## A table of point defects in crystals that contain tellurium: distance to the site's neighbours and change in volume per atom

What follows is a set of 18 point defects in crystals that contain tellurium, with the distance to the site's neighbours and change in volume per atom of each worked out by calculation with CHGNet 0.3.0+D3(BJ) in the chgnet package.

```
crystal       crystal structure                                                               defect  mean distance to neighbours (Å)  change in volume (%)
BaSrMgTeO6                F-43m                                                              16.7% N                           2.0830                  0.60
Mo3TeSe4S                    Cm                                            P-doped, cell of 27 atoms                           2.4360                 −1.00
Ga3InTe4                   P3m1                                                             6.25% As                           2.4470                 −1.74
W2TeSe2S                   P3m1                                                              5.56% P                           2.4492                 −0.27
Ga2TeS                    P-6m2                   6.25% Zn, +1.5% biaxial strain in the (0001) plane                           2.5759                  0.05
Zn2TeSe                   P-4m2                                                               25% Sb                           2.5812                 −0.80
Ga4Te3S                    P3m1   Ge-doped, −2% biaxial strain in the (0001) plane, cell of 32 atoms                           2.6509                 −0.14
BiSb5Te6                   P3m1                                                             6.67% Ge                           2.6830                 −0.85
WMoTeSe3                   P3m1                                           In-doped, cell of 24 atoms                           2.6922                  2.81
MoTeS                     P-3m1                    12.5% I, −0.8% biaxial strain in the (0001) plane                           2.7341                  0.34
Mo2TeSe3                   P3m1                                           Bi-doped, cell of 24 atoms                           2.7705                  4.10
Mo2TeSeS2                  P3m1                                           Sb-doped, cell of 24 atoms                           2.7919                 −0.86
Hg6TeSe3S2                 P3m1                                           Br-doped, cell of 48 atoms                           2.8807                  0.76
Bi2Sb2Te3Se3                R3m                                           Sn-doped, cell of 30 atoms                           2.9176                 −0.75
Sb2TeSe2                    R3m                     14.3% Bi, +2% biaxial strain in the (0001) plane                           2.9507                  0.01
BiTeF                    P6_3mc                                           Sb-doped, cell of 24 atoms                           3.0428                 −0.43
BiSb3Te6                    R3m                                           Si-doped, cell of 30 atoms                           3.0565                 −0.72
SrHfSb2Te2                 Pmm2  S-doped, −0.75% biaxial strain in the (100) plane, cell of 24 atoms                           3.3402                  0.86
```

- For change in volume per atom, Bi-doped Mo2TeSe3 sits at the upper end of the table with 4.10 % and Ga3InTe4 with 6.25% As at the lower end with −1.74 %.
- Plotting the distance to the site's neighbours against the change in volume per atom for these crystals would give a scatter with no clear trend.
- If the table is split in two, the 5 crystals that contain molybdenum average 1.08 % in change in volume per atom, while the remaining ones average −0.26 %.